Computed volume per atom, minimum direct gap and density for a set of crystals of space group R3m

Using SIESTA with AM05, we calculated the volume per atom, minimum direct gap and density of 7 crystals of space group R3m. The table summarizes the values. The mean atomic mass in the table is not a result of the calculations. It follows directly from the formula.

```
crystal     mean atomic mass (u)  volume per atom (Å³)  minimum direct gap (eV)  density (g/cm³)
Mg2TeSe                       64                 30.56                      1.8             3.47
Hf3GeO8                       61                 27.43                      5.1             3.71
MgZn4Se2S3                    54                 21.85                      1.7             4.10
SiGe                          50                 21.81                      0.7             3.83
AlBAs2                        47                 18.49                      0.6             4.21
Ti3GeO8                       29                 23.47                      3.5             2.03
Si3GeO8                       24                 18.41                      4.6             2.14
```

In most cases, a higher mean atomic mass goes together with a larger volume per atom. Comparing SiGe with Ti3GeO8 shows an exception. The mean atomic mass of SiGe is higher (50 u against 29 u), while its volume per atom is smaller (21.81 Å³ against 23.47 Å³). At the upper end of the volume per atom values is Mg2TeSe, with 30.56 Å³. At the lower end is Si3GeO8, with 18.41 Å³.